The table lists 11 crystals that contain aluminium with their density of states near the Fermi level, density and formation energy. Every value comes from my mBEEF calculations in VASP.

```
crystal,structure,DOS within 0.2 eV of the Fermi level (states/eV per atom),density (g/cm³),formation energy (eV/atom)
Al3Pd2,P-3m1,0.23,6.231,-0.939
Ti2AlRu3,P4/mmm,0.39,8.493,-0.908
Al4Ni3Ru,P4/mmm,0.33,6.668,-0.824
AlAu2,I4/mmm,0.23,14.680,-0.475
Al3Co2,P-3m1,0.75,5.023,-0.460
TiAl3,I4/mmm,0.43,3.436,-0.418
Ta2Al3Co,R-3m,0.73,9.746,-0.400
AlNi4Ge3,Im-3m,0.37,8.263,-0.289
AlRu3Mo2,P4/mmm,0.85,10.381,-0.249
Nb6AlIn,Pm-3,1.27,8.224,-0.130
Al2Mo3,P4/mbm,0.75,7.580,0.005
```

The formation energy ranges from -0.939 eV/atom for Al3Pd2 up to 0.005 eV/atom for Al2Mo3. There is a loose tendency for crystals with a higher density of states near the Fermi level to have a higher formation energy too. Compare Al3Co2 with AlNi4Ge3. The density of states near the Fermi level of Al3Co2 is 0.75 states/eV per atom, that of AlNi4Ge3 0.37 states/eV per atom, but the formation energy of Al3Co2, -0.460 eV/atom, is lower than that of AlNi4Ge3, -0.289 eV/atom. Ti2AlRu3 and AlAu2 likewise do not fit. Although the density of states near the Fermi level of Ti2AlRu3 is higher (0.39 states/eV per atom versus 0.23 states/eV per atom), Ti2AlRu3 has a formation energy of -0.908 eV/atom, which is lower than the -0.475 eV/atom I got for AlAu2. If I take only the 3 crystals that contain ruthenium, the formation energy averages -0.660 eV/atom. The others average -0.388 eV/atom.